### A table of mean nearest-neighbour distance, band gap and density for crystals that contain arsenic

For each of 6 crystals that contain arsenic, the table shows the mean nearest-neighbour distance, band gap and density. These are calculated values (GFN1-xTB, tblite).

| crystal | mean nearest-neighbour distance (Å) | band gap (eV) | density (g/cm³) |
|---|---|---|---|
| B4BiAsP2 (Pmm2) | 2.044 | 1.131 | 5.822 |
| B4As3P (Cm) | 2.014 | 2.117 | 4.849 |
| B6SbAsP4 (C222) | 2.010 | 1.537 | 4.153 |
| B4AsPN2 (Pm) | 1.707 | 0.548 | 3.923 |
| B3AsN2 (Cm) | 1.558 | 1.152 | 3.646 |
| B4AsN3 (Imm2) | 1.534 | 0.000 | 3.221 |

Of all entries, B4BiAsP2 has the largest mean nearest-neighbour distance (2.044 Å) and B4AsN3 the smallest mean nearest-neighbour distance (1.534 Å). Here the mean nearest-neighbour distance and the density put the crystals in the same order, entry for entry.